Here 18 crystals that contain tellurium are listed with minimum direct gaps. These values were calculated in ABINIT 10.8.3 with WC. The structures used here come from an earlier relaxation with PBEsol. Mean atomic masses come from the chemical formula alone.

```
crystal,minimum direct gap (eV),mean atomic mass (u)
Be4TeO7 (F-43m),1.38,22.97
Sc4Te3Se3 (C2),0.72,79.95
Mg2Cd2Te3Se (Fmm2),1.32,91.90
CsLaTe2 (R-3m),1.93,131.75
SrTe (rock salt),2.34,107.61
Zn4TeS3 (P3m1),0.15,60.66
Zn3TeSeS (P3m1),0.31,72.46
Mg4TeS3 (P3m1),1.19,40.12
BaTe (rock salt),1.76,132.47
MgCd2Te3 (P3m1),1.02,105.32
KLaTe2 (R-3m),2.02,108.30
MgCd3Te2Se2 (Pm),0.41,96.83
PbTe (rock salt),0.64,167.40
Ge2TeS (Cm),0.44,76.23
CdTe (zinc blende),0.62,120.00
ZnCdTe2 (P-4m2),0.80,108.25
Pb2TeSe (R-3m),0.39,155.24
ZnCd3Te2Se2 (Pm),0.31,101.97
```

The minimum direct gap does not follow the mean atomic mass in any clear way here.